The following values of density and elastic constant C44 were calculated for 11 crystals that contain lutetium with r2SCAN, using VASP.

```
crystal                    density (g/cm³)  C44 (GPa)
LuH2 (fluorite)                      9.466      87.85
Lu3TlC (Pm-3m)                      11.407      76.59
LuCuO3 (cubic perovskite)            9.186      72.60
Sr2LuFeO6 (Fm-3m)                    6.572      69.52
LuNiSb (half-Heusler)                9.749      62.97
LuAu (CsCl type)                    14.275      49.98
LuGa3 (Cu3Au type)                   8.796      47.77
LuNiP (half-Heusler)                 8.856      47.53
LuRu (CsCl type)                    12.517      46.73
LuTlSe2 (R-3m)                       7.942      27.54
LuS (rock salt)                      8.862      22.20
```

In these data, the density gives no clear indication of the elastic constant C44. The elastic constant C44 ranges from 22.20 GPa for LuS to 87.85 GPa for LuH2.